I ran 12 calcium-doped crystals through VASP at the r2SCAN level. The table gives their substitution energy and maximum gap near the Fermi level.

| crystal | crystal structure | defect | substitution energy (eV) | max. gap near the Fermi level (eV) |
|---|---|---|---|---|
| La2YAlO6 | R-3 | Ca-doped, cell of 40 atoms | 4.0 | 4.84 |
| ZrO2 | P4_2/nmc | Ca-doped, cell of 48 atoms | 7.2 | 4.53 |
| LiLa2FeO6 | R-3 | Ca-doped, cell of 40 atoms | 4.1 | 1.10 |
| ZnS | wurtzite | Ca-doped, cell of 36 atoms | -1.7 | 2.75 |
| CdSe | wurtzite | Ca-doped, cell of 36 atoms | -2.4 | 1.21 |
| MgCdC2O6 | R-3 | Ca-doped, cell of 40 atoms | -0.6 | 4.23 |
| LaAlO3 | R-3c | Ca-doped, cell of 40 atoms | 3.9 | 4.44 |
| BaTiO3 | P4mm | Ca-doped, cell of 40 atoms | 0.3 | 2.28 |
| BaH2 | Pnma | Ca-doped, cell of 24 atoms | 0.3 | 3.10 |
| ScN | rock salt | Ca-doped, cell of 54 atoms | 3.6 | 0.41 |
| KHF2 | I4/mcm | Ca-doped, cell of 32 atoms | 1.2 | 7.58 |
| LiNbO2 | P6_3/mmc | Ca-doped, cell of 32 atoms | 1.6 | 1.82 |

There is no clear trend between substitution energy and maximum gap near the Fermi level in these crystals. The 3 crystals that contain lanthanum have a mean substitution energy of 4.0 eV. The others average 1.1 eV. The defects are neutral. Their energies are for atoms exchanged with the pure elements.